The effective electron mass, effective hole mass and minimum direct gap below were calculated for 8 crystals with the rock-salt structure with AM05, using Elk 10.4.9. The structures used here were relaxed with PBEsol in advance. The mean atomic mass is not a calculated result. It follows from the formula.

| crystal | mean atomic mass (u) | electron mass (mₑ) | hole mass (mₑ) | minimum direct gap (eV) |
|---|---|---|---|---|
| KH | 20.05 | 0.512 | 1.11 | 3.373 |
| RbH | 43.24 | 0.471 | 0.84 | 2.840 |
| SrSe | 83.30 | 0.379 | 0.42 | 2.702 |
| CaSe | 59.52 | 0.378 | 0.39 | 2.880 |
| TlCl | 119.91 | 0.332 | 0.42 | 2.224 |
| TlBr | 142.14 | 0.300 | 0.36 | 1.955 |
| MgSe | 51.64 | 0.287 | 0.35 | 2.553 |
| TlI | 165.64 | 0.281 | 0.31 | 1.887 |

Effective hole mass ranges from 0.31 mₑ for TlI to 1.11 mₑ for KH. The effective hole mass is mostly larger where the effective electron mass is larger.

Compare CaSe with TlCl. With 0.378 mₑ, CaSe has the larger effective electron mass (against 0.332 mₑ), yet its effective hole mass of 0.39 mₑ is smaller than the 0.42 mₑ of TlCl. Mean effective hole mass: 0.36 mₑ for the 3 crystals that contain thallium, 0.62 mₑ for the rest. Replacing one element by its heavier group neighbours raises the effective hole mass each time: MgSe 0.35 mₑ, CaSe 0.39 mₑ, SrSe 0.42 mₑ.